**Values of band gap, density and minimum optical phonon frequency for crystals that contain gallium**

With vdW-DF-cx in SIESTA 5.4.2, the band gap, density and minimum optical phonon frequency were calculated for 8 crystals that contain gallium, and the table collects the results.

| crystal | band gap (eV) | density (g/cm³) | min. optical phonon at Γ (cm⁻¹) |
|---|---|---|---|
| Sc2GaInSe6 (R3) | 1.1 | 5.157 | 58.15 |
| GaInSbAs (R3m) | 0.0 | 5.395 | 39.97 |
| GaTlSb2 (P-4m2) | 0.0 | 6.393 | 21.80 |
| GaIn2Sb3 (Imm2) | 0.0 | 5.489 | 36.50 |
| ScGaCu2O4 (P-3m1) | 1.0 | 5.320 | 41.82 |
| Ga3InTe2Se2 (P3m1) | 0.3 | 5.295 | 18.14 |
| AlGa2Sb3 (Imm2) | 0.3 | 4.959 | 52.88 |
| Cr3GaO (Pm-3m) | 0.0 | 7.321 | -78.01 |

The density and the minimum optical phonon frequency tend to move in opposite directions across the table. The tendency does not hold for GaInSbAs and Ga3InTe2Se2: the density of GaInSbAs is higher (5.395 g/cm³ against 5.295 g/cm³), but its minimum optical phonon frequency, 39.97 cm⁻¹, is higher than that of Ga3InTe2Se2, 18.14 cm⁻¹. Of the crystals listed, Sc2GaInSe6 has the highest minimum optical phonon frequency, at 58.15 cm⁻¹, and Cr3GaO the lowest minimum optical phonon frequency, at -78.01 cm⁻¹.

In the table below, negative frequencies denote imaginary modes, which show that the structure is not stable in this form.